On the work function and density of states near the Fermi level of films with (100) faces that contain molybdenum

The table below collects the work function and density of states near the Fermi level of 6 films with (100) faces that contain molybdenum, all of which were calculated with PBE in Quantum ESPRESSO.

| crystal | crystal structure | film | work function (eV) | DOS within 0.2 eV of the Fermi level (states/eV per atom) |
|---|---|---|---|---|
| Nb2WMo2(100) | – | 13 Å, W at the surface | 4.2 | 0.81 |
| Nb2Mo3(100) | – | 13 Å, Mo at the surface | 4.0 | 0.76 |
| NbW2Mo2(100) | – | 13 Å, Nb at the surface | 3.6 | 0.77 |
| TaNb2Mo2(100) | – | 13 Å, Ta at the surface | 3.8 | 0.87 |
| CsFeMoP2(100) | I-4m2 | 7.9 Å | 3.5 | 0.60 |
| TiTa2Mo3(100) | – | 10 Å, Ti at the surface | 3.6 | 1.24 |

Within this set, Nb2WMo2(100) has the largest work function, at 4.2 eV, whereas CsFeMoP2(100) has the smallest work function, at 3.5 eV. No clear relation between the work function and the density of states near the Fermi level emerges from these results.